Films that contain oxygen: minimum direct gap, electron affinity and ionisation energy

The following table holds calculated values. It gives the minimum direct gap, electron affinity and ionisation energy for 13 films that contain oxygen. The calculations used PBE+D3 in SIESTA. All structures had already been relaxed with PBE. This is a different method from the one used for the values.

```
crystal          crystal structure                   film  minimum direct gap (eV)  electron affinity (eV)  ionisation energy (eV)
Mg2As2O7(110)                 C2/m                  5.2 Å                    3.143                   4.149                   7.288
Al2O3(10-11)                  R-3c                  6.0 Å                    4.776                   3.451                   8.210
AlInCdO4(11-20)                R3m                  5.0 Å                    0.902                   4.662                   5.510
Si2SO3(001)                      –  7 Å, S at the surface                    2.972                   3.877                   6.830
Ga2O3(100)                    C2/m                 18.2 Å                    1.932                   5.048                   6.971
NaLaSeO(11-20)                 R3m                  4.0 Å                    3.004                   1.631                   4.532
AlGaO3(11-20)                  R3c                  7.4 Å                    2.115                   4.891                   7.006
GeSnO4(110)                 I4_1md                  4.7 Å                    1.943                   6.111                   8.054
MgZnO2(11-20)                 P3m1                  8.2 Å                    2.173                   3.285                   5.458
SiO2(110)                      I-4                  6.3 Å                    3.507                   4.641                   8.144
SnO2(0001)                  P3_221                  6.4 Å                    1.582                   6.473                   7.966
CaLaAlO4(100)                 I4mm                  3.7 Å                    3.839                   0.860                   4.531
InGaZnO4(11-20)                R3m                  8.4 Å                    1.463                   4.703                   6.074
```

Among these crystals, the minimum direct gap is largest for Al2O3(10-11) (4.776 eV). It is smallest for AlInCdO4(11-20) (0.902 eV). Crystals with a larger minimum direct gap mostly have a smaller electron affinity. Compare GeSnO4(110) with AlInCdO4(11-20). The minimum direct gap is larger for GeSnO4(110) (1.943 eV against 0.902 eV). The electron affinity is larger for GeSnO4(110) (6.111 eV against 4.662 eV). This runs against the tendency. Si2SO3(001) and NaLaSeO(11-20) have nearly the same minimum direct gap, 2.972 eV and 3.004 eV. Their electron affinity differs clearly, with 3.877 eV against 1.631 eV.